# Calculated distance to the site's neighbours and change in volume per atom for point defects in crystals that contain tellurium

Here are 9 point defects in crystals that contain tellurium. For each I give the distance to the site's neighbours and change in volume per atom as I calculated them at the PBE+D3 level with CP2K 2026.2.

```json
[
  {"crystal": "ZnSnTe2", "crystal structure": "R3m", "defect": "Hg-doped, cell of 28 atoms", "mean distance to neighbours (Å)": 2.82, "change in volume (%)": 1.3},
  {"crystal": "Te", "crystal structure": "P3_221", "defect": "5.56% Sb", "mean distance to neighbours (Å)": 2.97, "change in volume (%)": -1.0},
  {"crystal": "GaInTeSe", "crystal structure": "R3m", "defect": "14.3% Pb", "mean distance to neighbours (Å)": 3.01, "change in volume (%)": 2.0},
  {"crystal": "Cs2TeCl6", "crystal structure": "Fm-3m", "defect": "Tl-doped, cell of 36 atoms", "mean distance to neighbours (Å)": 3.72, "change in volume (%)": -1.5},
  {"crystal": "BiSbTe2", "crystal structure": "P3m1", "defect": "As-doped, cell of 36 atoms", "mean distance to neighbours (Å)": 2.84, "change in volume (%)": -0.8},
  {"crystal": "ZnTe", "crystal structure": "zinc blende", "defect": "I-doped, cell of 32 atoms", "mean distance to neighbours (Å)": 2.87, "change in volume (%)": 1.8},
  {"crystal": "BiSbTe2Se", "crystal structure": "R3m", "defect": "14.3% Ge", "mean distance to neighbours (Å)": 3.00, "change in volume (%)": -1.1},
  {"crystal": "Cd2HgTe2Se", "crystal structure": "P3m1", "defect": "12.5% As", "mean distance to neighbours (Å)": 2.58, "change in volume (%)": -2.4},
  {"crystal": "Sb2Te2S", "crystal structure": "P1", "defect": "Ge-doped, cell of 30 atoms", "mean distance to neighbours (Å)": 2.44, "change in volume (%)": -1.2}
]
```

There is no pattern I can make out linking change in volume per atom to distance to the site's neighbours for these crystals. Of all the crystals here, Tl-doped Cs2TeCl6 has the largest distance to the site's neighbours, 3.72 Å, and Ge-doped Sb2Te2S the smallest distance to the site's neighbours, 2.44 Å.